**Calculated ionisation energy and electron affinity for sheets that contain selenium**

We have now calculated the ionisation energy and electron affinity for 8 sheets that contain selenium, using PBEsol in GPAW 26.7.0, and the results are collected in the table. Before these calculations, we relaxed all structures with PBE.

```
crystal      ionisation energy (eV)  electron affinity (eV)
ZrSe2                         5.574                   5.236
VTeSe                         5.295                   5.175
ZrHf3Se8                      5.558                   5.140
HfSe2                         5.561                   5.059
Y2Se2O                        4.735                   4.691
Sb2Se3                        5.271                   4.568
MnFeP2Se6                     4.929                   4.519
GaSb3Te4Se2                   4.952                   4.393
```

On the whole, the ionisation energy follows the electron affinity upward, although some crystals may not fit the trend. The trend does not hold for VTeSe compared with HfSe2. With 5.175 eV against 5.059 eV, VTeSe has the larger electron affinity, but its ionisation energy of 5.295 eV is lower than that of HfSe2, which is 5.561 eV. The ionisation energy ranges from 4.735 eV for Y2Se2O up to 5.574 eV for ZrSe2.